Scope: 15 crystals that contain scandium. Quantities: band gaps. Method: AM05, run in ABINIT 10.8.3. Structures: relaxed in advance with r2SCAN, not with the method used for these values. The column for mean atomic mass follows directly from each formula and involves no calculation of the crystal.

| crystal | mean atomic mass (u) | band gap (eV) |
|---|---|---|
| YSc2AlN4 (Pmmm) | 32.7 | 0.20 |
| Y3Sc3FeP2 (Amm2) | 57.7 | 0.00 |
| RbScTi2O6 (I-42m) | 32.2 | 1.92 |
| Sc6GaInN8 (C2) | 35.4 | 0.81 |
| Sc3GaN4 (C2/c) | 32.6 | 0.61 |
| ScHfW2Mo2 (Imm2) | 130.5 | 0.00 |
| Y3Sc3FeSbP (Pm) | 67.8 | 0.00 |
| Y3Sc3FeSb2 (Amm2) | 77.9 | 0.00 |
| Sc3InN4 (C2/c) | 38.2 | 0.99 |
| Sc2InCuO4 (P-6m2) | 41.5 | 0.00 |
| Sc3Al2GaN6 (Cm) | 28.5 | 2.26 |
| ScAl2 (cubic Laves) | 33.0 | 0.00 |
| Sc3InN4 (I4/mmm) | 38.2 | 0.60 |
| YSc2InN4 (Pmmm) | 43.7 | 0.66 |
| ScHfVW2Mo (Cm) | 123.0 | 0.00 |

The 3 crystals that contain gallium have a mean band gap of 1.23 eV. The others average 0.36 eV. Sorting by band gap shows a tendency: a larger band gap is usually paired with a lower mean atomic mass. YSc2InN4 departs from the tendency relative to ScAl2: a larger band gap (0.66 eV against 0.00 eV) with a higher mean atomic mass (43.7 u against 33.0 u).